## Crystals of space group P4/mmm: elastic constant C13, formation energy and mean nearest-neighbour distance

The table lists elastic constant C13, formation energy and mean nearest-neighbour distance for 11 crystals of space group P4/mmm, all computed with PET-OMat-S in UPET.

| crystal | C13 (GPa) | formation energy (eV/atom) | mean nearest-neighbour distance (Å) |
|---|---|---|---|
| YScN2 | 86.96 | -1.7977 | 2.3594 |
| GdYN2 | 75.82 | -1.7136 | 2.4714 |
| Al4GaCo5 | 138.85 | -0.5401 | 2.4729 |
| MgCuPCl | 43.17 | -0.4333 | 2.4364 |
| Al4CoNiCu2 | 120.95 | -0.4295 | 2.5100 |
| CoRuSi4 | 152.10 | -0.3510 | 2.3491 |
| PdRuSi4 | 140.47 | -0.2904 | 2.4599 |
| AlFe2Co3 | 138.47 | -0.2349 | 2.4535 |
| Nb6PdPt | 159.19 | -0.2008 | 2.8346 |
| MnFe2Co3 | 108.63 | 0.0390 | 2.4723 |
| Na2AgN | 10.72 | 0.1757 | 2.2375 |

The formation energy ranges from -1.7977 eV/atom for YScN2 to 0.1757 eV/atom for Na2AgN. I see no consistent link between the elastic constant C13 and the formation energy in these data.